Table of lattice parameter a and density for crystals of the WC type

Using MACE with MACE-MPA-0, lattice parameter a and density were computed for 7 crystals of the WC type, and these values make up the table below. Keep in mind that the mean atomic mass follows from the formula alone.

\begin{tabular}{lrrr}
\hline
crystal & a (Å) & mean atomic mass (u) & density (g/cm³) \\
\hline
AuPt & 2.82 & 196 & 19.355 \\
LuHf & 3.31 & 177 & 11.645 \\
HfGa & 3.16 & 124 & 10.498 \\
SnC & 3.28 & 65 & 7.753 \\
SnSb & 3.37 & 120 & 7.289 \\
ErSc & 3.45 & 106 & 6.400 \\
GeS & 3.67 & 52 & 4.243 \\
\hline
\end{tabular}

Next, set lattice parameter a against density. On the whole, the crystals with a larger lattice parameter a are those with a lower density. Compare LuHf with HfGa. With 3.31 Å against 3.16 Å, LuHf has the larger lattice parameter a, and still its density is higher: 11.645 g/cm³ against 10.498 g/cm³. The lattice parameter a ranges from 2.82 Å for AuPt up to 3.67 Å for GeS.